Crystals that contain nitrogen compared by mean nearest-neighbour distance and density

I run CHGNet 0.3.0 calculations in the chgnet package for 11 crystals that contain nitrogen, and the table shows the resulting mean nearest-neighbour distance and density. The mean atomic mass is not a calculated result. It follows from the formula alone.

```
crystal,mean atomic mass (u),mean nearest-neighbour distance (Å),density (g/cm³)
Al2GaN3 (P3m1),27.62,1.9093,4.181
AlIn4BN6 (P3m1),48.43,1.9645,5.960
TiNbVN3 (P3m1),38.96,2.1354,6.545
Sc3Se3N (P-62m),55.11,2.3382,4.540
Y3GaN4 (Cmmm),49.06,2.3298,5.926
ZrTiN2O (Cm),36.62,2.0501,5.399
TaMoN2 (P-6m2),76.23,2.1626,11.970
ZnSiN2 (Pna2_1),30.37,1.8301,4.774
Y2Sc2AlIn3N8 (P2),46.95,2.1956,6.085
Al2GaN3 (Cmc2_1),27.62,1.9127,4.181
Fe3RhN (Pm-3m),56.89,2.0734,8.411
```

- I see a tendency for the density to be higher in crystals whose mean atomic mass is higher.
- Compare Sc3Se3N with TiNbVN3. The mean atomic mass is 55.11 u for Sc3Se3N and 38.96 u for TiNbVN3. The density is 4.540 g/cm³ and 6.545 g/cm³. So Sc3Se3N has the higher mean atomic mass and yet the lower density.
- Although Sc3Se3N has heavier atoms than TiNbVN3, it is the less dense of the two. Its volume per atom is 20.2 Å³ compared with 9.9 Å³, and that outweighs the extra mass.
- I find the same kind of exception when I compare Y3GaN4 with Y2Sc2AlIn3N8. With 49.06 u against 46.95 u, Y3GaN4 has the higher mean atomic mass, and still its density is lower: 5.926 g/cm³, where Y2Sc2AlIn3N8 gives 6.085 g/cm³.